For 15 crystals of four elements, the formation energy, maximum zone-centre phonon frequency without LO shift and volume per atom were calculated with SevenNet-l3i5+D3(BJ), using SevenNet. The results are collected in the table that follows.

```
crystal             formation energy (eV/atom)  max. phonon at Γ, no LO shift (cm⁻¹)  volume per atom (Å³)
Cs2SnI3Cl3 (R3m)                         -1.44                                 268.8                  38.4
Al4TeSeS2 (P3m1)                         -0.65                                 521.2                  24.8
Hf2PS2Cl (Pm)                            -1.43                                 342.7                  22.0
RbLiBrF (R3m)                            -2.20                                 309.9                  21.7
CuSbCl2F2 (Pmn2_1)                       -1.28                                 483.2                  18.4
Y2HfTiO7 (Cm)                            -3.44                                 857.2                  15.6
SrY2SnO6 (R32)                           -2.71                                 657.2                  15.4
SrCaZr2O6 (Imm2)                         -3.32                                 783.3                  13.7
NaLaHf2O6 (I-42m)                        -3.34                                 818.0                  13.3
La2LuAlO6 (P4/mmm)                       -3.31                                 809.0                  12.9
LuYTa2O8 (C2)                            -3.32                                 803.7                  12.1
MgSc2HfO6 (Imm2)                         -3.28                                 686.1                  11.9
MgTaNbO6 (P-42_1m)                       -2.76                                 854.1                  11.6
HfSiSn2O8 (Cmm2)                         -2.37                                 797.7                  11.2
Sc3AlInN5 (Cm)                           -1.45                                 649.4                  11.0
```

A higher formation energy usually goes along with a lower maximum zone-centre phonon frequency without LO shift, although the pattern is not strict. The tendency does not hold everywhere. For MgTaNbO6, the formation energy is -2.76 eV/atom, above the -3.32 eV/atom of SrCaZr2O6, but the maximum zone-centre phonon frequency without LO shift of MgTaNbO6, 854.1 cm⁻¹, is higher than that of SrCaZr2O6, 783.3 cm⁻¹. The formation energy ranges from -3.44 eV/atom for Y2HfTiO7 to -0.65 eV/atom for Al4TeSeS2.